## Change in volume per atom and distance to the site's neighbours of point defects in crystals that contain sulfur

The following table gives calculated values of change in volume per atom and distance to the site's neighbours for 7 point defects in crystals that contain sulfur. All values were obtained with PBE+D3(BJ) in GPAW.

| crystal | crystal structure | defect | change in volume (%) | mean distance to neighbours (Å) |
|---|---|---|---|---|
| HfS2 | CdI2 type | Sb-doped, +3% biaxial strain in the (0001) plane, cell of 27 atoms | -0.98 | 2.634 |
| W2TeS3 | P3m1 | P-doped, cell of 24 atoms | -0.72 | 2.440 |
| SnS2 | P6_3mc | 6.25% As | 0.50 | 2.734 |
| NbS2 | R3m | 7.14% Cl | 0.56 | 2.544 |
| PtSnSe2S2 | Pm | Br-doped, cell of 24 atoms | 0.86 | 2.854 |
| In2SeS | P-6m2 | Te-doped, cell of 32 atoms | 1.40 | 2.791 |
| MoS2 | P6_3/mmc | 25% I | 10.72 | 2.839 |

- Within this set, the largest change in volume per atom belongs to MoS2 with 25% I (10.72 %), while the smallest change in volume per atom is found for Sb-doped HfS2 (-0.98 %).
- The distance to the site's neighbours and the change in volume per atom rise together in most cases, though not in every pair of crystals.
- One departure concerns Sb-doped HfS2 and P-doped W2TeS3. With a distance to the site's neighbours of 2.634 Å, Sb-doped HfS2 exceeds P-doped W2TeS3 (2.440 Å), while its change in volume per atom, at -0.98 %, is smaller than that of P-doped W2TeS3, at -0.72 %.
- A similar distance to the site's neighbours does not guarantee a similar change in volume per atom: Br-doped PtSnSe2S2 and MoS2 with 25% I, at 2.854 Å and 2.839 Å, have a change in volume per atom of 0.86 % and 10.72 % respectively.